**Comparing minimum direct gaps across crystals of three elements**

The minimum direct gaps shown below were not measured but calculated, with WC in Elk 10.4.9, for 9 crystals of three elements. For these calculations we started from crystal structures that had been relaxed with PBEsol. The values of mean atomic mass are not outcomes of the calculations but follow from the formula of each crystal.

\begin{tabular}{lrr}
\hline
crystal & minimum direct gap (eV) & mean atomic mass (u) \\
\hline
GaAlN2 (P3m1) & 2.811 & 31.18 \\
Pb6SeS5 (P-3m1) & 0.180 & 123.54 \\
NbCoPb (half-Heusler) & 1.297 & 119.68 \\
ScInN2 (R-3m) & 2.527 & 46.95 \\
SrZrO3 (cubic perovskite) & 3.587 & 45.37 \\
K2AgCl3 (P-3m1) & 2.722 & 48.74 \\
MgHgSe2 (P-4m2) & 0.534 & 95.71 \\
TaO2F (P4/mmm) & 2.475 & 57.99 \\
BaLiP (P-6m2) & 0.602 & 58.41 \\
\hline
\end{tabular}

The mean atomic mass and the minimum direct gap generally move in opposite directions here: where the mean atomic mass is higher, the minimum direct gap is usually smaller. The comparison of NbCoPb with MgHgSe2 goes against the trend. Although NbCoPb has the higher mean atomic mass of the two, 119.68 u rather than 95.71 u, its minimum direct gap is larger: 1.297 eV against 0.534 eV. Reading down the column, we find that the minimum direct gap is largest for SrZrO3, at 3.587 eV, and smallest for Pb6SeS5, at 0.180 eV. Looking only at the mean atomic mass, we could hardly tell TaO2F (57.99 u) from BaLiP (58.41 u). Their minimum direct gap, on the other hand, is clearly different, with 2.475 eV and 0.602 eV.